Table of volume per atom and net spin moment per atom for crystals that contain oxygen

Listed here are 10 crystals that contain oxygen together with their volume per atom and net spin moment per atom, which were obtained from PBE+U calculations in VASP 6.6.1.

```
crystal      structure  volume per atom (Å³)  net moment per atom (μB)
NiTeO3            Pnma                  12.0                     0.000
Ca2CoMoO6         I4/m                  11.8                     0.000
Ba3CrRuO7         I4mm                  14.5                     0.000
Ta2V2Zn2O9       P-3c1                  11.7                     0.000
MnAgGeO4        P6_222                  13.4                     0.190
KVSiO4            P6_3                  16.6                     0.286
V4Fe2O9F3           P1                  11.1                     0.389
Ba3CaMn4O12        R32                  12.3                     0.600
Mn2SbO5            P-1                  13.4                     0.875
CrCo6O8            P-1                  10.2                     1.333
```

For these entries, knowing the net spin moment per atom does not allow the volume per atom to be judged in any clear way.